# Results for films with (010) faces, ionisation energy and band gap

Below you'll find ionisation energy and band gap of 10 films with (010) faces, as calculated with r2SCAN in VASP 6.6.1.

\begin{tabular}{lrrrr}
\hline
crystal & crystal structure & film & ionisation energy (eV) & band gap (eV) \\
\hline
SiGe3(010) & Imm2 & 19.6 Å, H-capped & 4.3 & 0.57 \\
Al2GaSb3(010) & Imm2 & 13.1 Å & 4.9 & 0.82 \\
CuAgS(010) & Cmcm & 13.4 Å & 4.9 & 0.54 \\
AlGaIn2Sb4(010) & Cm & 4.5 Å & 5.1 & 1.38 \\
AlGa3P2N2(010) & Cm & 7.0 Å & 5.6 & 2.01 \\
InAlN2(010) & Pna2\_1 & 6.6 Å & 5.7 & 1.63 \\
AlGa4InN6(010) & Cm & 9.8 Å & 6.2 & 2.10 \\
Zn2SnO4(010) & Pbam & 14.6 Å & 6.4 & 1.94 \\
In2O3(010) & Pbcn & 11.1 Å & 6.6 & 0.70 \\
HfSnO4(010) & Pnc2 & 9.8 Å & 7.9 & 2.94 \\
\hline
\end{tabular}

There is a tendency for ionisation energy and band gap to rise together: where the ionisation energy is higher, the band gap is usually larger too. An exception shows up with In2O3(010), whose ionisation energy of 6.6 eV is higher than that of AlGa3P2N2(010) (5.6 eV). Its band gap, 0.70 eV, is nonetheless smaller than the 2.01 eV of AlGa3P2N2(010). The largest band gap in the table belongs to HfSnO4(010) at 2.94 eV, and the smallest to CuAgS(010) at 0.54 eV.